We calculated the band gaps of 6 crystals of space group R3c with PW91, using Quantum ESPRESSO, and collect the results here. The structures used here come from an earlier relaxation with PBEsol. Unlike the other columns, the mean atomic mass is taken from the formula rather than calculated.

| crystal | band gap (eV) | mean atomic mass (u) |
|---|---|---|
| AlGaO3 | 4.0 | 28.94 |
| LiTaO3 | 3.8 | 47.18 |
| LiNbO3 | 3.5 | 29.57 |
| AlBiO3 | 2.9 | 56.79 |
| AlInO3 | 2.5 | 37.96 |
| NbAgS3 | 0.3 | 59.39 |

In general, crystals with a higher mean atomic mass have a smaller band gap, although the relation is only approximate. Compare LiTaO3 and LiNbO3. The mean atomic mass is higher for LiTaO3 (47.18 u against 29.57 u), but the band gap of LiTaO3 is larger (3.8 eV against 3.5 eV), contrary to the trend. The band gap is largest for AlGaO3, with 4.0 eV, and smallest for NbAgS3, with 0.3 eV.